### Crystals of three elements: mean nearest-neighbour distance, density, effective hole mass and band gap

Using VASP with r2SCAN+D3(BJ), we computed the mean nearest-neighbour distance, density, effective hole mass and band gap of 11 crystals of three elements. The results are listed in the table.

```
crystal	structure	mean nearest-neighbour distance (Å)	density (g/cm³)	hole mass (mₑ)	band gap (eV)
Sr2SeS	P4/mmm	3.07	4.1	0.49	2.7
ZrSn3S8	P2/m	2.56	4.2	0.64	0.9
InSbS	Pm	2.62	4.8	1.10	1.1
CsAgO	Cmcm	2.35	4.8	0.71	1.6
Ga6TeSe5	Cm	2.46	5.1	0.31	1.3
Sn5Se7S3	P3m1	2.66	5.4	0.58	1.0
Ga2In4Se9	C2/m	2.52	5.6	0.98	0.9
SnPbAs2	R3m	2.65	5.9	0.39	0.5
ZrHf3Se8	C2/m	2.66	6.9	0.54	0.7
W2SeS3	Cm	2.42	8.1	0.69	1.1
WMoTe4	Cm	2.72	8.5	1.34	1.0
```

Within this set of crystals, effective hole mass and density showed no clear connection. WMoTe4 came out with the largest effective hole mass, 1.34 mₑ, and Ga6TeSe5 with the smallest effective hole mass, 0.31 mₑ.